**Crystals of space group C2/m: shear modulus and formation energy**

The table below lists the shear modulus and formation energy of 9 crystals of space group C2/m, calculated with PET-OMAD-S in UPET.

| crystal | shear modulus (GPa) | formation energy (eV/atom) |
|---|---|---|
| Ta2WC3 | 151 | -0.394 |
| Sc5GaN6 | 140 | -1.756 |
| Zr5HfN6 | 137 | -1.972 |
| Ta2NbW2C5 | 132 | -0.328 |
| Sc2BN3 | 81 | -1.039 |
| Zr2Ti2SiGe | 65 | -0.739 |
| Y2Al2SiGe | 59 | -0.700 |
| Na2LiY3S6 | 28 | -1.900 |
| BaSrAl8 | 21 | -0.215 |

In this table, the formation energy and the shear modulus show no clear relation. Of all entries, Ta2WC3 has the highest shear modulus (151 GPa), while BaSrAl8 has the lowest (21 GPa).